For 9 films that contain arsenic, the minimum direct gap and electron affinity were calculated in VASP 6.6.1 at the SCAN level and are listed in the table. Structure relaxation was done earlier, with PBEsol.

| crystal | crystal structure | film | minimum direct gap (eV) | electron affinity (eV) |
|---|---|---|---|---|
| AlGa3AsP3(11-20) | R3m | 9.7 Å | 1.54 | 4.4 |
| InAs(110) | – | 11 Å, As at the surface | 0.86 | 4.2 |
| LiBeAs(100) | P4/nmm | 3.7 Å | 1.78 | 2.3 |
| AlIn2AsP2(11-20) | P3m1 | 8.2 Å | 1.76 | 4.0 |
| Al2SbAs(11-20) | R3m | 10.5 Å | 1.17 | 4.5 |
| AlAs(10-10) | wurtzite | 17.4 Å | 2.01 | 3.8 |
| LiInAsCl(11-20) | R3m | 8.4 Å | 1.89 | 3.5 |
| GaInAs2(11-20) | R3m | 6.2 Å | 0.85 | 4.7 |
| GaIn4AsP4(010) | Cm | 8.2 Å | 1.47 | 3.9 |

Sorting by electron affinity roughly reverses the order by minimum direct gap: a larger electron affinity mostly goes with a smaller minimum direct gap. An exception appears with AlAs(10-10), whose electron affinity of 3.8 eV exceeds that of LiBeAs(100) (2.3 eV). Its minimum direct gap, 2.01 eV, is nevertheless larger than that of LiBeAs(100), 1.78 eV.